This table reports calculated electron affinity, ionisation energy and band gap for 6 films with (010) faces. The calculations were made with LDA in GPAW. The crystal structures were relaxed beforehand with a different method, PBEsol.

| crystal | crystal structure | film | electron affinity (eV) | ionisation energy (eV) | band gap (eV) |
|---|---|---|---|---|---|
| TiO2(010) | Pbca | 4.6 Å | 5.171 | 8.406 | 3.2 |
| Ga2AsP(010) | Cm | 5.9 Å | 4.808 | 5.670 | 0.9 |
| Ga2InP3(010) | Imm2 | 11.8 Å | 4.560 | 5.394 | 0.8 |
| SnS(010) | Pnma | 6.0 Å | 4.474 | 5.166 | 0.7 |
| GeSnTe2(010) | Cm | 8.6 Å | 4.071 | 4.622 | 0.6 |
| SrF2(010) | Pnma | 5.7 Å | 1.627 | 7.761 | 6.1 |

- The table shows a general trend of larger band gaps in crystals with higher ionisation energies.
- TiO2(010) does not fit this tendency: its ionisation energy is higher than that of SrF2(010) (8.406 eV against 7.761 eV), yet its band gap is smaller (3.2 eV against 6.1 eV).
- SrF2(010) has the largest band gap in the table, at 6.1 eV, while GeSnTe2(010) has the smallest, at 0.6 eV.